## Mean nearest-neighbour distance, lattice parameter b, lattice parameter c and density for crystals of space group I2_12_12_1

For 6 crystals of space group I2_12_12_1, SevenNet 0.13.0 calculations at the SevenNet-l3i5+D3(BJ) level give the mean nearest-neighbour distance, lattice parameter b, lattice parameter c and density shown below.

```
crystal   mean nearest-neighbour distance (Å)  b (Å)   c (Å)  density (g/cm³)
LaHfNO2                                  2.17  5.851   8.069             8.74
LiGaSeS                                  2.35  5.711  10.569             3.72
GaAgSeS                                  2.39  5.966  10.634             5.23
GaAgTeSe                                 2.55  6.255  11.553             5.82
GaCuTeSe                                 2.46  5.795  11.566             5.81
GaAuTeSe                                 2.56  6.202  11.743             7.14
```

Mean nearest-neighbour distance ranges from 2.17 Å for LaHfNO2 to 2.56 Å for GaAuTeSe. A larger mean nearest-neighbour distance tends to go with a larger lattice parameter c. GaAgTeSe and GaCuTeSe break the pattern. The mean nearest-neighbour distance of GaAgTeSe is larger (2.55 Å against 2.46 Å), but its lattice parameter c is smaller (11.553 Å against 11.566 Å). Mean nearest-neighbour distance rises at each step down the group: GaCuTeSe 2.46 Å, GaAgTeSe 2.55 Å, GaAuTeSe 2.56 Å.